### Computed data for crystals that contain caesium: mean nearest-neighbour distance and Debye temperature

The table lists the calculated mean nearest-neighbour distance and Debye temperature of 18 crystals that contain caesium, obtained with PBEsol in VASP 6.6.1.

```
crystal             structure  mean nearest-neighbour distance (Å)  elastic Debye temperature (K)
CsCdP3O6                   R3                                1.769                            295
CsMo2BiO8               P-3m1                                1.928                            184
CsLiTaNbO6                R3m                                2.001                            306
CsAlO2                  Fd-3m                                2.160                            409
CsMoF3       cubic perovskite                                2.317                            272
CsBe4P3                P4/mmm                                2.349                            473
CsRbPtCl6               F-43m                                2.596                            144
Cs2Pd3S4                 Fmmm                                2.617                            156
CsNa3F4                 Pm-3m                                2.624                            294
CsGeCl3                   R3m                                2.688                            183
Cs2SnBr4Cl2            I4/mmm                                2.822                            123
CsKF2                  P4/mmm                                2.847                            218
CsRbAgSbCl6             F-43m                                2.852                            180
Cs2HF                  P4/mmm                                3.031                            163
CsSn2AsBr2              P-6m2                                3.140                            163
Cs3RbCl4                Pm-3m                                3.414                            143
Cs3RbBr4                Pm-3m                                3.564                            118
CsBr                rock salt                                3.600                            113
```

The Debye temperature is highest for CsBe4P3 (473 K) and lowest for CsBr (113 K). Where the mean nearest-neighbour distance is larger, the Debye temperature is mostly lower. Compared with CsRbPtCl6, CsKF2 has the larger mean nearest-neighbour distance (2.847 Å against 2.596 Å), yet its Debye temperature is higher, at 218 K against 144 K. The 4 crystals that contain bromine have a mean Debye temperature of 129 K, the others one of 244 K. CsRbPtCl6 and CsNa3F4 have nearly the same mean nearest-neighbour distance (2.596 Å and 2.624 Å) but clearly different values of Debye temperature (144 K and 294 K).